### A comparison of crystals of space group Amm2 that contain molybdenum by Poisson's ratio and shear modulus

For this report I calculated the Poisson's ratio and shear modulus of 8 crystals of space group Amm2 that contain molybdenum with SevenNet-0, using SevenNet, and the results are collected in the table.

```
crystal       Poisson's ratio  shear modulus (GPa)
TaW3Mo2                  0.44                 33.0
Ta3WMo2                  0.43                 34.7
TaCo5IrMo                0.40                 51.5
CoCu2Mo                  0.39                 44.0
NbW4MoSi8Ge4             0.36                 57.2
Ta2Nb2WMoP6              0.34                 69.8
Nb3Mo2CN4                0.31                128.0
Nb3Mo2C2N3               0.30                128.3
```

Crystals with a higher shear modulus mostly have a lower Poisson's ratio, though this is a tendency and not a strict rule. For TaCo5IrMo and CoCu2Mo, the relation is reversed. The shear modulus of TaCo5IrMo is higher (51.5 GPa against 44.0 GPa), but its Poisson's ratio is higher (0.40 against 0.39). The shear modulus ranges from 33.0 GPa for TaW3Mo2 to 128.3 GPa for Nb3Mo2C2N3. Calculations like these do not show whether all of these crystals can actually be made, and some of them exist only on paper.